**Change in volume per atom and distance to the site's neighbours across point defects in crystals that contain aluminium, computed values**

The table below lists the change in volume per atom and distance to the site's neighbours of 11 point defects in crystals that contain aluminium, all calculated with PBEsol in VASP 6.6.1.

| crystal | crystal structure | defect | change in volume (%) | mean distance to neighbours (Å) |
|---|---|---|---|---|
| AlGaIn2Sb4 | Pmm2 | Pb-doped, cell of 32 atoms | 1.5 | 2.93 |
| AlInSbAs | R3m | Pb-doped, cell of 32 atoms | 1.2 | 2.83 |
| Al2InP3 | I-4m2 | Cd-doped, cell of 30 atoms | -0.2 | 2.52 |
| AlGa3In2As6 | P3m1 | 16.7% Si | -0.2 | 2.43 |
| Al2NiPt | Pmn2_1 | 12.5% Ga | 1.9 | 2.71 |
| AlInAs2 | R3m | Ga-doped, cell of 32 atoms | -0.1 | 2.50 |
| Al3InC3 | P-6m2 | 16.7% Sn | 4.0 | 2.16 |
| AlCuTe2 | R-3m | Pb-doped, cell of 28 atoms | 3.9 | 3.02 |
| Li2AlFeO4 | Pmn2_1 | S-doped, cell of 32 atoms | 3.7 | 2.24 |
| Al2CuIr | P4/mmm | 25% Zn | -0.3 | 2.59 |
| Al5BN6 | R3 | Pb-doped, cell of 48 atoms | 2.7 | 2.26 |

In this table the distance to the site's neighbours and the change in volume per atom show no clear relation to each other. The 3 crystals that contain arsenic have a mean change in volume per atom of 0.3 %, the others one of 2.1 %.